Using SIESTA with LDA, the ionisation energy, minimum direct gap and electron affinity of 18 films with (001) faces were calculated, and they are listed in the following table. The crystal structures had been relaxed with PBEsol before these calculations.

```
crystal       crystal structure              film  ionisation energy (eV)  minimum direct gap (eV)  electron affinity (eV)
PbTe(001)             rock salt            16.1 Å                    4.75                     0.79                     4.0
SiGe(001)                  Pmma  16.6 Å, H-capped                    4.65                     0.77                     3.9
MgTa2O6(001)           P4_2/mnm            18.4 Å                    7.58                     2.59                     5.0
SiO2(001)              P4_12_12             5.3 Å                    8.13                     3.41                     4.7
Ba2PbO4(001)             I4/mmm             6.6 Å                    3.55                     1.93                     1.8
SnO2(001)                  Pbcn             5.3 Å                    7.54                     0.83                     6.7
Ba2ZnO3(001)               C2/c             6.2 Å                    3.73                     2.35                     1.4
ZrTiO4(001)                C2/m            14.4 Å                    6.25                     2.74                     3.7
WPbS4(001)               I4_1/a             3.9 Å                    5.94                     0.98                     5.0
BiS2(001)                  C2/m             4.4 Å                    5.55                     1.39                     4.2
TiGeO4(001)              I4_1/a             5.1 Å                    7.61                     2.78                     4.8
YNbO4(001)                 P2/c             7.9 Å                    7.35                     3.65                     3.8
MgGeO3(001)                C2/c            10.2 Å                    6.44                     2.42                     4.1
Al2O3(001)                 C2/m             5.5 Å                    7.00                     3.05                     4.0
SiGeO4(001)             P-42_1m             5.6 Å                    8.20                     3.01                     5.4
NaBH4(001)             P4_2/nmc             5.8 Å                    6.88                     6.13                     0.7
MgZnO2(001)            I4_1/amd             6.4 Å                    4.85                     2.86                     3.3
HfTiO4(001)                P2_1            10.1 Å                    4.66                     2.61                     2.1
```

The electron affinity of SnO2(001), 6.7 eV, is the largest value in the table, and that of NaBH4(001), 0.7 eV, is the smallest. As a tendency, the ionisation energy increases with the electron affinity, so crystals with a larger electron affinity mostly show a higher ionisation energy. SiGe(001) and NaBH4(001) break the pattern. The electron affinity is 3.9 eV for SiGe(001) and 0.7 eV for NaBH4(001), yet the ionisation energy of SiGe(001), 4.65 eV, is lower than the 6.88 eV of NaBH4(001).